## Results for crystals that contain silicon: Fermi velocity and density of states near the Fermi level

We computed the Fermi velocity and density of states near the Fermi level of 10 crystals that contain silicon at the LDA level in GPAW, and the table gathers the values. The mean atomic mass needs no calculation beyond the formula of each crystal.

```
crystal	mean Fermi velocity (×10⁵ m/s)	DOS within 0.2 eV of the Fermi level (states/eV per atom)	mean atomic mass (u)
TaSiGe2 (P-4m2)	3.5	0.75	89
FeSi (NiAs type)	3.3	0.88	42
FeCoIrSi (F-43m)	2.1	1.26	84
CoSiGe (half-Heusler)	6.7	0.42	53
GeSiC2 (Pmm2)	7.5	0.27	31
NiMoSi (half-Heusler)	1.9	1.85	61
GaSi (zinc blende)	7.7	0.58	49
WMoSiC (Pmm2)	4.1	0.46	80
ZnSiN2 (P-6m2)	5.3	0.26	30
IrSi (CsCl type)	3.4	1.11	110
```

Crystals with a higher Fermi velocity mostly show a lower density of states near the Fermi level, although not every pair need follow this. The trend does not hold for GaSi and ZnSiN2. Although the Fermi velocity of GaSi is higher (7.7 ×10⁵ m/s versus 5.3 ×10⁵ m/s), its density of states near the Fermi level (0.58 states/eV per atom) is higher than that of ZnSiN2 (0.26 states/eV per atom). The mean density of states near the Fermi level is 0.48 states/eV per atom among the 3 entries that contain germanium and 0.91 states/eV per atom among those that do not.